Maximum atomic spin moment and maximum gap near the Fermi level of selenium-doped crystals

We look at the maximum atomic spin moment and maximum gap near the Fermi level of 15 selenium-doped crystals. The numbers are calculated, not measured. The method is PBEsol, and the program is Quantum ESPRESSO.

| crystal | crystal structure | defect | max. spin moment of an atom (μB) | max. gap near the Fermi level (eV) |
|---|---|---|---|---|
| MnS | R-3m | Se-doped, cell of 28 atoms | 3.9 | 0.382 |
| CrH12IN4Cl2 | C2/m | Se-doped, cell of 40 atoms | 2.4 | 1.176 |
| Cs4IClF2 | P4/m | Se-doped, cell of 32 atoms | 0.7 | 3.006 |
| BaBrF | P4/nmm | Se-doped, cell of 24 atoms | 0.7 | 3.544 |
| CaBr2 | Pnnm | Se-doped, cell of 24 atoms | 0.6 | 3.215 |
| NaCl | rock salt | Se-doped, cell of 54 atoms | 0.6 | 3.572 |
| PbClF | P4/nmm | Se-doped, cell of 24 atoms | 0.6 | 2.373 |
| CaF2 | fluorite | Se-doped, cell of 24 atoms | 0.5 | 4.621 |
| LiCl | Immm | Se-doped, +1.6% biaxial strain in the (110) plane, cell of 32 atoms | 0.5 | 4.574 |
| MgF2 | P4_2/mnm | Se-doped, −1% biaxial strain in the (001) plane, cell of 24 atoms | 0.4 | 3.159 |
| Cs2YAgCl6 | Fm-3m | Se-doped, cell of 30 atoms | 0.4 | 2.971 |
| CaH12I2O6 | P321 | Se-doped, cell of 42 atoms | 0.3 | 2.185 |
| SrHF | I-4m2 | Se-doped, +0.75% biaxial strain in the (001) plane, cell of 24 atoms | 0.3 | 3.175 |
| TlCl | Cmcm | Se-doped, cell of 24 atoms | 0.3 | 1.667 |
| LiBrO4 | – | Se-doped, sheet, cell of 24 atoms | 0.2 | 3.260 |

The maximum gap near the Fermi level does not follow the maximum atomic spin moment in any clear way. Neither rises nor falls with the other. The largest maximum gap near the Fermi level in the table is that of Se-doped CaF2. The smallest is that of Se-doped MnS.